The values in the table were not taken from experiment but calculated with PBEsol in the unnamed code: they gave the density of states near the Fermi level and mean nearest-neighbour distance of 12 films with (10-11) faces that contain aluminium.

| crystal | crystal structure | film | DOS within 0.2 eV of the Fermi level (states/eV per atom) | mean nearest-neighbour distance (Å) |
|---|---|---|---|---|
| AlB2(10-11) | – | 10 Å, Al at the surface | 0.099 | 1.8957 |
| Ta18Al19Si2(10-11) | – | 13 Å, Si at the surface | 0.620 | 2.6183 |
| AlGaFe3(10-11) | R-3m | 4.2 Å | 0.892 | 2.3829 |
| Mg3Al2B10(10-11) | – | 11 Å, Al at the surface | 0.245 | 1.9360 |
| Mn2Al3B10(10-11) | – | 10 Å, Mn at the surface | 0.296 | 1.8905 |
| AlGa8Ni6(10-11) | R-3 | 11.1 Å | 0.432 | 2.3726 |
| Ta6Al7(10-11) | – | 13 Å, Al at the surface | 0.641 | 2.6292 |
| Al3In2B10(10-11) | – | 10 Å, In at the surface | 0.143 | 1.9106 |
| Ti2Al3B10(10-11) | – | 10 Å, Ti at the surface | 0.413 | 1.8988 |
| Ta18Al19Ge2(10-11) | – | 13 Å, Ge at the surface | 0.640 | 2.6255 |
| Ta18Al19Ga2(10-11) | – | 13 Å, Ga at the surface | 0.620 | 2.6278 |
| Th2AlCu3(10-11) | – | 10 Å, Al at the surface | 0.733 | 2.6420 |

When the crystals were compared by mean nearest-neighbour distance and by density of states near the Fermi level, a larger mean nearest-neighbour distance was mostly matched by a higher density of states near the Fermi level. For Ta18Al19Ga2(10-11) compared with AlGaFe3(10-11), the tendency was reversed. The mean nearest-neighbour distance was 2.6278 Å against 2.3829 Å, while the density of states near the Fermi level was 0.620 states/eV per atom against 0.892 states/eV per atom, so Ta18Al19Ga2(10-11) had the larger mean nearest-neighbour distance and still the lower density of states near the Fermi level.